For 12 crystals of four elements, the band gap and formation energy were calculated with PBEsol. The calculations were performed with ABINIT 10.8.3, and the results are collected in the table. The mean atomic mass depends only on the chemical formula and is therefore not a result of the calculations.

| crystal | band gap (eV) | formation energy (eV/atom) | mean atomic mass (u) |
|---|---|---|---|
| Hf2TiSnO8 (Cm) | 3.1 | -2.967 | 54.30 |
| Ba2TiSnO6 (P4mm) | 2.5 | -2.747 | 53.72 |
| CaMg2CdS4 (Cm) | 2.5 | -1.328 | 41.17 |
| Al3GaB2N6 (P1) | 4.4 | -1.176 | 21.36 |
| ZrHf2TiSe8 (P-42m) | 0.2 | -1.009 | 93.99 |
| TiSiSb2O (Cm) | 0.0 | -0.732 | 67.09 |
| HfTiV2Si4 (Pm) | 0.0 | -0.649 | 55.07 |
| ZrTiVSi3 (Amm2) | 0.0 | -0.629 | 45.71 |
| Al3GaAsP3 (Amm2) | 1.2 | -0.501 | 39.81 |
| ScGaIn4N6 (P3) | 0.9 | -0.393 | 54.83 |
| Ga3SbAsP (P3m1) | 0.0 | -0.226 | 72.80 |
| Zr2Ge2PbC (I-4m2) | 0.0 | 0.052 | 91.15 |

The formation energy is highest for Zr2Ge2PbC (0.052 eV/atom) and lowest for Hf2TiSnO8 (-2.967 eV/atom). The formation energies and band gaps in the table are broadly anticorrelated: crystals with a higher formation energy mostly show a smaller band gap. This trend is not followed by ScGaIn4N6 and TiSiSb2O. For ScGaIn4N6, the formation energy is -0.393 eV/atom and the band gap is 0.9 eV, while for TiSiSb2O they are -0.732 eV/atom and 0.0 eV. Thus the formation energy of ScGaIn4N6 is higher, but its band gap is larger. The mean formation energy amounts to -2.149 eV/atom for the 3 crystals that contain oxygen and to -0.651 eV/atom for all other crystals in the table. No conclusion about the synthesis of all of these crystals can be drawn from calculations of this type, and some of them have been described only on paper.